Computed density and shear modulus for a set of crystals that contain silicon

We compute the density and shear modulus of 11 crystals that contain silicon with GFN1-xTB, using tblite, and collect the results in the table below.

```
crystal    structure  density (g/cm³)  shear modulus (GPa)
Si3Ge           Fmm2            2.748                   32
Si7Ge3           R3m            3.049                   43
SiGe          P6_3mc            3.614                   37
SiGe              Pm            3.621                   38
Si6GeSnC8         Cm            4.077                  124
Si2Ge3C5          Cm            4.570                  111
TaSi4Ge5       I-4m2            4.794                   16
SiGe2Sn        P-4m2            4.803                   27
Si4PbC5          R3m            5.116                  114
GeSiC2        P4/mmm            5.252                  154
SiSn7          P-43m            5.490                   18
```

SiSn7 has the highest density in the table (5.490 g/cm³), and Si3Ge has the lowest density (2.748 g/cm³). We find no clear trend linking the shear modulus to the density across these crystals.